Calculated minimum direct gaps of crystals that contain oxygen

The table lists the minimum direct gaps of 18 crystals that contain oxygen, calculated with LDA in SIESTA. All structures used here had previously been relaxed with r2SCAN. The mean atomic mass is not a result of the calculations. It follows directly from the chemical formula.

| crystal | structure | minimum direct gap (eV) | mean atomic mass (u) |
|---|---|---|---|
| Ba2HfTiO6 | P4/mmm | 1.932 | 59.70 |
| Ba2Bi2O5 | P2_1/c | 1.958 | 85.85 |
| TaNbAg2O6 | R3 | 1.932 | 58.56 |
| Sr2ZrPbO6 | Fm-3m | 2.497 | 56.97 |
| Ba2CaZr3O9 | P-3m1 | 3.264 | 48.83 |
| MgZrAl2O6 | R32 | 3.740 | 26.55 |
| SrZrO3 | Pnma | 3.621 | 45.37 |
| AgAu3Bi4O8 | Imm2 | 1.468 | 103.92 |
| KBiO2 | R-3m | 1.660 | 70.02 |
| BaSrTi2O6 | P4/mmm | 1.963 | 41.67 |
| ZrO2 | P4_2/nmc | 4.003 | 41.07 |
| Ba3Zr2HfO9 | P4/mmm | 3.314 | 61.13 |
| BaSrBi2O6 | Cm | 0.963 | 73.89 |
| SrCaZr2O6 | P4/mmm | 3.498 | 40.61 |
| Ca3WO6 | R-3 | 3.237 | 40.01 |
| Y2ScGaO6 | R3 | 4.225 | 38.85 |
| AlGaAg2O4 | P-3m1 | 2.160 | 47.06 |
| Ta2PbBi2O9 | I4/mmm | 2.552 | 80.79 |

For most crystals in the table, a higher mean atomic mass corresponds to a smaller minimum direct gap. The trend is broken by Ba3Zr2HfO9 and BaSrTi2O6. With 61.13 u, Ba3Zr2HfO9 has a higher mean atomic mass than BaSrTi2O6 with 41.67 u, but the minimum direct gap of Ba3Zr2HfO9 (3.314 eV) is larger than that of BaSrTi2O6 (1.963 eV). Separating the 5 crystals that contain bismuth from the others gives mean minimum direct gaps of 1.720 eV and 3.030 eV, respectively. BaSrTi2O6 and ZrO2 have nearly the same mean atomic mass (41.67 u and 41.07 u) but clearly different minimum direct gaps (1.963 eV and 4.003 eV). The minimum direct gap is largest for Y2ScGaO6 (4.225 eV) and smallest for BaSrBi2O6 (0.963 eV).